## Crystals that contain nickel: formation energy, Young's modulus and elastic constant C44

Below are formation energy, Young's modulus and elastic constant C44 of 12 crystals that contain nickel. All values were calculated with SevenNet-0 in SevenNet 0.13.0.

```
crystal            formation energy (eV/atom)  Young's modulus (GPa)  C44 (GPa)
TiAl2CoNi2 (P3m1)                       -0.66                    115         35
Ni3PtSi2 (P-3m1)                        -0.56                     44         27
Co4NiSi10 (R-3m)                        -0.46                     42         12
V2Ni2N (P4/mmm)                         -0.42                    213         50
TiCoNiSi6 (P3m1)                        -0.40                    108         48
MgCoNi2C (P4/mmm)                       -0.13                     90         22
MnFe2Ni (P3m1)                          -0.04                    297         96
MnFeNi6 (P4/mmm)                        -0.04                    156         76
Co4NiGe (P-6m2)                         -0.01                    147         27
MnFeCo4Ni2 (P3m1)                        0.05                    195         71
Co6Ni5Ru3 (P3m1)                         0.11                    153         55
NiCu2Ag (I4/mmm)                         0.14                     74         46
```

- Crystals with a higher Young's modulus mostly have a higher elastic constant C44 as well.
- Co4NiGe does not fit this trend. Its Young's modulus is higher than that of NiCu2Ag (147 GPa against 74 GPa), yet its elastic constant C44 is lower (27 GPa against 46 GPa).
- The Young's modulus is highest for MnFe2Ni, at 297 GPa, and lowest for Co4NiSi10, at 42 GPa.